## Computed density of states near the Fermi level and mean nearest-neighbour distance of crystals of space group P4/mmm

The table lists the density of states near the Fermi level and mean nearest-neighbour distance of 13 crystals of space group P4/mmm, calculated at the LDA level with SIESTA. The mean atomic mass is fixed by the chemical formula and therefore does not depend on the calculations.

| crystal | DOS within 0.2 eV of the Fermi level (states/eV per atom) | mean nearest-neighbour distance (Å) | mean atomic mass (u) |
|---|---|---|---|
| Ta3In | 0.535 | 2.82 | 164.4 |
| InAg6Si | 0.266 | 2.82 | 98.8 |
| CdHgS2 | 0.258 | 2.70 | 94.3 |
| VPt | 0.667 | 2.65 | 123.0 |
| Al4Ni2AgRh | 0.424 | 2.53 | 54.5 |
| NiSi | 0.399 | 2.43 | 43.4 |
| CoNi | 1.119 | 2.40 | 58.8 |
| MnFe2Co | 1.500 | 2.39 | 56.4 |
| ZrHgSeO2 | 0.307 | 2.32 | 80.6 |
| NbAlC2 | 0.231 | 2.17 | 36.0 |
| ZrNbO4 | 0.697 | 2.15 | 41.4 |
| CaNb2PbO6 | 0.315 | 2.14 | 52.9 |
| InH2F | 0.070 | 1.94 | 34.0 |

With some exceptions, the crystals with a higher mean atomic mass also show a larger mean nearest-neighbour distance. This tendency is not without exceptions. Although ZrHgSeO2 has the higher mean atomic mass (80.6 u against 54.5 u for Al4Ni2AgRh), its mean nearest-neighbour distance of 2.32 Å is smaller than that of Al4Ni2AgRh, 2.53 Å.